## Table of elastic constant C13, band gap and lattice parameter a for crystals of space group P-6m2 that contain chlorine

We calculated the elastic constant C13, band gap and lattice parameter a of 9 crystals of space group P-6m2 that contain chlorine with PBEsol, using VASP, and collected the results in this table.

| crystal | C13 (GPa) | band gap (eV) | a (Å) |
|---|---|---|---|
| Cs3BrCl2 | 9.82 | 4.46 | 4.787 |
| Ca2BrCl3 | 2.79 | 4.03 | 4.712 |
| Na3BrCl2 | 12.34 | 3.85 | 3.936 |
| RbBa2PCl2 | 12.52 | 1.31 | 4.470 |
| Mg2PCl | 25.46 | 1.15 | 4.480 |
| KSr2AsCl2 | 10.17 | 0.54 | 4.322 |
| CsSr2AsCl2 | 12.27 | 0.48 | 4.388 |
| KPb2PCl2 | 23.70 | 0.25 | 4.107 |
| Sn2SbCl | 35.99 | 0.00 | 4.290 |

In most cases, the crystals with a larger band gap show a lower elastic constant C13. Compare Na3BrCl2 with KSr2AsCl2. Although the band gap of Na3BrCl2 is larger (3.85 eV against 0.54 eV), its elastic constant C13 is higher, at 12.34 GPa against 10.17 GPa.